PBEsol calculations in Quantum ESPRESSO give the defect formation energy and maximum atomic spin moment of the 6 point defects in crystals that contain iron listed here.

| crystal | crystal structure | defect | defect formation energy (eV) | max. spin moment of an atom (μB) |
|---|---|---|---|---|
| BiFeO3 | R3c | F interstitial, cell of 31 atoms | -0.6 | 3.433 |
| FeSbO3 | R3c | O vacancy, cell of 29 atoms | 3.6 | 3.425 |
| FeCo | CsCl type | Fe-on-Co antisite, cell of 32 atoms | 0.0 | 2.758 |
| Fe5Co3 | Im-3m | Co vacancy, cell of 31 atoms | 2.0 | 2.748 |
| Fe3Ge | Cu3Au type | Fe vacancy, cell of 31 atoms | 1.1 | 2.207 |
| Li2Fe2CS | P4mm | Fe vacancy, cell of 23 atoms | 1.1 | 0.299 |

No clear link between defect formation energy and maximum atomic spin moment appears in these data. At 3.6 eV, the defect formation energy of the O vacancy in FeSbO3 is the highest in the table. At -0.6 eV, that of the F interstitial in BiFeO3 is the lowest.

The defects are neutral, and their energies refer to atoms exchanged with the pure elements.